**A survey of bulk modulus and formation energy in crystals that contain indium**

The 10 crystals that contain indium in the table below are compared by their bulk modulus and formation energy. Every entry is a calculated value, obtained with PET-OMAD-S as implemented in UPET.

| crystal | structure | bulk modulus (GPa) | formation energy (eV/atom) |
|---|---|---|---|
| Ga3InSb4 | P-43m | 47.68 | -0.101 |
| Ga3In3Sb5P | Cm | 47.61 | -0.112 |
| In3Ag3TeSe5 | Cm | 62.21 | -0.295 |
| Al2Ga2InAs5 | Cm | 62.21 | -0.328 |
| Ga4InP5 | Imm2 | 75.18 | -0.352 |
| YGaIn2N4 | I4/mmm | 173.41 | -0.392 |
| ScGa3In2N6 | P3m1 | 152.34 | -0.535 |
| Y6InPbC2 | P4/mmm | 78.05 | -0.636 |
| InAlN2 | R3m | 158.57 | -0.641 |
| MgAlInS4 | Imma | 73.04 | -1.029 |

The highest bulk modulus in the table belongs to YGaIn2N4 (173.41 GPa), the lowest to Ga3In3Sb5P (47.61 GPa). Where the formation energy is higher, the bulk modulus is generally lower. One departure from the rule concerns YGaIn2N4 and MgAlInS4. Although YGaIn2N4 has the higher formation energy (-0.392 eV/atom, compared with -1.029 eV/atom), its bulk modulus of 173.41 GPa is higher than the 73.04 GPa of MgAlInS4. Y6InPbC2 and InAlN2 have nearly the same formation energy, -0.636 eV/atom and -0.641 eV/atom, but clearly different bulk moduli: 78.05 GPa and 158.57 GPa. A mean bulk modulus of 161.44 GPa is found for the 3 entries that contain nitrogen, compared with 63.71 GPa for the rest.